Degree of spin polarisation near the Fermi level and density of states near the Fermi level in a set of crystals that contain chromium

The table covers 7 crystals that contain chromium. Its columns give the degree of spin polarisation near the Fermi level and density of states near the Fermi level, computed with PBE in FLEUR.

| crystal | degree of spin polarisation (%) | DOS within 0.2 eV of the Fermi level (states/eV per atom) |
|---|---|---|
| HfTi2Cr2N5 (R3m) | 20 | 0.36 |
| CrAlNi6 (P4/mmm) | 60 | 1.14 |
| CrH2 (fluorite) | 21 | 0.56 |
| CrCo3 (R-3m) | 27 | 1.46 |
| TiCrN2 (P4/mmm) | 15 | 0.35 |
| Zr2CrB2 (P4/mbm) | 48 | 0.74 |
| CrSe (NiAs type) | 37 | 0.56 |

Crystals with a higher degree of spin polarisation near the Fermi level tend to have a higher density of states near the Fermi level as well. The rule is not strict. Compare Zr2CrB2 and CrCo3. Zr2CrB2 has the higher degree of spin polarisation near the Fermi level, 48 % against 27 %. But its density of states near the Fermi level, 0.74 states/eV per atom, is lower than the 1.46 states/eV per atom of CrCo3. Of all the crystals here, CrAlNi6 has the highest degree of spin polarisation near the Fermi level: 60 %. At the other end sits TiCrN2, with 15 %.